# Substitution energy, change in volume per atom and distance to the site's neighbours of lead-doped crystals

In this experiment 13 lead-doped crystals were calculated with MACE-MPA-0 in MACE, and their substitution energy, change in volume per atom and distance to the site's neighbours are set out below.

| crystal | crystal structure | defect | substitution energy (eV) | change in volume (%) | mean distance to neighbours (Å) |
|---|---|---|---|---|---|
| Th3In5 | Cmcm | Pb-doped, cell of 32 atoms | 0.23 | 0.4 | 3.313 |
| Si4Ge3Sn | P3m1 | Pb-doped, cell of 32 atoms | 0.75 | 0.4 | 2.638 |
| LiAlO2 | R-3m | Pb-doped, +1% biaxial strain in the (0001) plane, cell of 52 atoms | 8.97 | 1.1 | 2.155 |
| Sc3Ga2InN6 | Cm | Pb-doped, cell of 48 atoms | 2.27 | 1.3 | 2.399 |
| SrIn2As2 | P6_3/mmc | Pb-doped, cell of 30 atoms | 1.48 | 1.8 | 2.887 |
| Al4RuMo | Cmmm | Pb-doped, cell of 36 atoms | 2.32 | 1.8 | 2.931 |
| ScAlInN3 | P3m1 | Pb-doped, cell of 24 atoms | 2.16 | 2.2 | 2.396 |
| Zr2HfTiN4 | P2/m | Pb-doped, cell of 32 atoms | 6.67 | 2.2 | 2.402 |
| TaNb3P4 | C2 | Pb-doped, cell of 32 atoms | 4.19 | 2.8 | 2.704 |
| AlN | rock salt | Pb-doped, cell of 54 atoms | 8.63 | 3.7 | 2.175 |
| Ga2TeS2 | I4_1md | Pb-doped, cell of 30 atoms | 1.46 | 3.9 | 2.842 |
| ScAuO2 | R-3m | Pb-doped, cell of 28 atoms | 6.89 | 4.1 | 2.431 |
| CaAlF5 | C2/c | Pb-doped, cell of 28 atoms | 6.76 | 8.0 | 2.280 |

The substitution energy and the distance to the site's neighbours broadly run against each other: crystals whose substitution energy is higher mostly have a smaller distance to the site's neighbours. An exception is Pb-doped Al4RuMo: its substitution energy is higher than that of Pb-doped Si4Ge3Sn (2.32 eV against 0.75 eV), yet its distance to the site's neighbours is larger (2.931 Å against 2.638 Å). The distance to the site's neighbours ranges from 2.155 Å for Pb-doped LiAlO2 to 3.313 Å for Pb-doped Th3In5. For the 4 crystals that contain nitrogen, the mean distance to the site's neighbours comes to 2.343 Å. The remaining crystals average 2.687 Å.

Defect energies are for neutral defects, with atoms exchanged with the pure elements.